Here we collect calculated volume per atom, formation energy and density for 10 crystals that contain zinc. The calculations used PBEsol and were run in VASP 6.6.1. The mean atomic mass is included for reference. It is fixed by the formula, not computed. A word of caution: calculations like these cannot show whether all of these crystals can be made, and a few of them exist only on paper.

| crystal | structure | volume per atom (Å³) | formation energy (eV/atom) | mean atomic mass (u) | density (g/cm³) |
|---|---|---|---|---|---|
| ZnAgAuGeTe4 | I-4 | 29.459 | -0.11 | 119 | 6.7 |
| ZnHgSe2 | R-3m | 20.634 | -0.24 | 106 | 8.5 |
| ZnCrTe2 | Pmmm | 22.242 | 0.02 | 93 | 7.0 |
| Zn3Te2S | I4/mmm | 20.994 | -0.23 | 81 | 6.4 |
| Zn3CuSbO6 | R-3c | 12.069 | -1.15 | 43 | 6.0 |
| ZnNiO2 | R-3m | 9.313 | -0.99 | 39 | 7.0 |
| ZnSnB4 | Pmmm | 10.466 | 0.48 | 38 | 6.0 |
| Mg3Zn3SeO5 | R32 | 13.054 | -1.73 | 36 | 4.5 |
| ZnCo5O8 | F-43m | 9.183 | -1.21 | 35 | 6.3 |
| Zn3Al2Si3N8 | Pm | 10.350 | -0.96 | 28 | 4.5 |

The volume per atom is largest for ZnAgAuGeTe4 (29.459 Å³) and smallest for ZnCo5O8 (9.183 Å³). Crystals with a higher mean atomic mass mostly have a larger volume per atom as well, though this is a tendency and not a strict rule. The trend does not hold for ZnNiO2 and Mg3Zn3SeO5. The mean atomic mass is 39 u for ZnNiO2 and 36 u for Mg3Zn3SeO5, while the volume per atom is 9.313 Å³ and 13.054 Å³ respectively, so the volume per atom of ZnNiO2 is smaller. Averaged over the 3 crystals that contain tellurium, the volume per atom is 24.232 Å³. For the remaining crystals the mean is 12.153 Å³.